The following 10 crystals of space group P4mm were calculated with LDA in Quantum ESPRESSO, and the table reports their Fermi velocities. All calculations start from structures relaxed with PBEsol. Of the quantities listed, the mean atomic mass is the one determined by the formula and not by the calculations.

```
crystal	mean atomic mass (u)	mean Fermi velocity (×10⁵ m/s)
Ta2CuRu	131.63	3.930
CdCoIrSi	97.91	3.772
NiPtSi2	77.49	5.777
CoCu2Mo	70.49	3.182
ScNbMnCo	62.93	2.874
AlCoCuRu	62.63	2.508
TiCoCu2	58.47	2.680
AlCoCu2	53.25	3.380
ScVMnCo	52.44	2.349
TiAlCoNi	48.12	2.663
```

- The Fermi velocities range from 2.349 ×10⁵ m/s for ScVMnCo to 5.777 ×10⁵ m/s for NiPtSi2.
- In general, the Fermi velocity rises with the mean atomic mass, though not in every case.
- One departure concerns ScNbMnCo and AlCoCu2. The mean atomic mass is 62.93 u for ScNbMnCo and 53.25 u for AlCoCu2, while the Fermi velocity is 2.874 ×10⁵ m/s and 3.380 ×10⁵ m/s respectively, so the Fermi velocity of ScNbMnCo is lower despite the higher mean atomic mass.